### Computed band gap, lattice parameter a, formation energy and density of crystals of space group I-42m that contain arsenic

Given below: band gap, lattice parameter a, formation energy and density of 10 crystals of space group I-42m that contain arsenic. All values were calculated with PBEsol, using Quantum ESPRESSO.

| crystal | band gap (eV) | a (Å) | formation energy (eV/atom) | density (g/cm³) |
|---|---|---|---|---|
| Au3AsS4 | 0.000 | 5.58 | 0.103 | 7.589 |
| BeCdPb2As4 | 0.000 | 6.01 | 0.042 | 6.681 |
| Ag3AsS4 | 0.190 | 5.63 | -0.076 | 4.987 |
| BeCdSn2As4 | 0.000 | 5.88 | -0.115 | 5.547 |
| Al4Sb3As | 0.993 | 6.04 | -0.190 | 4.145 |
| Cu3AsS4 | 0.000 | 5.23 | -0.245 | 4.598 |
| B4AsP3 | 1.081 | 4.58 | -0.331 | 3.640 |
| Al2GaAsN4 | 0.000 | 4.57 | -0.527 | 4.451 |
| Na3AsS4 | 2.121 | 6.26 | -0.695 | 2.103 |
| K3AsS4 | 2.126 | 6.82 | -0.767 | 1.915 |

Down the group, the band gap has no steady direction: Cu3AsS4 0.000 eV, Ag3AsS4 0.190 eV, Au3AsS4 0.000 eV. In most cases, the crystal with the larger band gap has the lower density. An exception: the band gap of Ag3AsS4 is larger than that of Al2GaAsN4 (0.190 eV against 0.000 eV), but its density is higher (4.987 g/cm³ against 4.451 g/cm³).

As a rule, PBEsol gives band gaps that are smaller than measured ones.